Films that contain nickel: calculated work function, net spin moment per atom, density of states near the Fermi level and surface energy

For 11 films that contain nickel, the table reports work function, net spin moment per atom, density of states near the Fermi level and surface energy. All entries come from PBE calculations run in VASP 6.6.1.

```
crystal         crystal structure   film  work function (eV)  net moment per atom (μB)  DOS within 0.2 eV of the Fermi level (states/eV per atom)  surface energy (J/m²)
FeNiB2(100)                 I-4m2  7.4 Å               4.894                      0.33                                                       0.57                    2.8
Fe3CoNiPt(010)               Amm2  3.7 Å               4.724                      1.98                                                       1.24                    2.2
MnNi2(110)                 I4/mmm  7.5 Å               4.425                      1.60                                                       1.11                    1.9
Ni2Pd(11-20)                P-3m1  4.0 Å               4.595                      0.64                                                       1.67                    1.8
Ni3Pt(001)                   C2/m  8.5 Å               5.223                      0.62                                                       1.72                    1.8
Ni5Pt(110)                   Pmmm  8.4 Å               5.157                      0.64                                                       1.71                    1.7
MnCoNiPd(110)                Pmm2  8.6 Å               4.679                      1.64                                                       0.95                    1.6
MnFeNiPd(100)                Ama2  4.3 Å               4.523                      2.12                                                       1.05                    1.5
NiPd(10-11)                  R-3m  7.0 Å               4.919                      0.54                                                       1.72                    1.5
MnInNi2(110)              Heusler  4.3 Å               4.310                      1.15                                                       0.68                    1.3
La2NiS4(100)               I4/mmm  9.4 Å               5.127                      0.16                                                       0.48                    0.4
```

Here, surface energy and density of states near the Fermi level show no consistent connection. Splitting the table, the 3 crystals that contain iron average 2.2 J/m² in surface energy, while the others average 1.5 J/m².